Using GPAW with PBEsol, the Poisson's ratio, volume per atom and Young's modulus were calculated for 8 crystals of space group P4/nmm. The table below shows what came out. We should keep in mind that the mean atomic mass is not a calculated result. It is simply read off from the formula.

| crystal | mean atomic mass (u) | Poisson's ratio | volume per atom (Å³) | Young's modulus (GPa) |
|---|---|---|---|---|
| ZrSiTe | 82.3 | 0.205 | 20.610 | 141.2 |
| CaLiSb | 56.3 | 0.209 | 24.375 | 68.5 |
| ZrSiSe | 66.1 | 0.220 | 17.928 | 199.8 |
| ZrSiS | 50.5 | 0.221 | 16.555 | 238.0 |
| HfSiSe | 95.2 | 0.222 | 17.601 | 211.8 |
| KMgBi | 90.8 | 0.243 | 32.880 | 33.8 |
| KZnBi | 104.5 | 0.286 | 29.831 | 28.3 |
| WSiAs | 95.6 | 0.302 | 15.241 | 220.9 |

Among these crystals, the Young's modulus is highest for ZrSiS, where it reaches 238.0 GPa. It is lowest for KZnBi, at 28.3 GPa. In this table, a larger volume per atom mostly comes with a lower Young's modulus. We should read this as a tendency, since not every pair of crystals follows it. ZrSiS does not follow this pattern. Its volume per atom of 16.555 Å³ is larger than the 15.241 Å³ of WSiAs, yet its Young's modulus, 238.0 GPa, is higher than that of WSiAs (220.9 GPa). Consider the series ZrSiS 238.0 GPa, ZrSiSe 199.8 GPa, ZrSiTe 141.2 GPa. Only one element changes here, each time to the next one down the same group, and the Young's modulus goes down at each step. Taking the mean Young's modulus over the 5 crystals that contain silicon gives 202.3 GPa. For the remaining crystals, the mean is 43.5 GPa.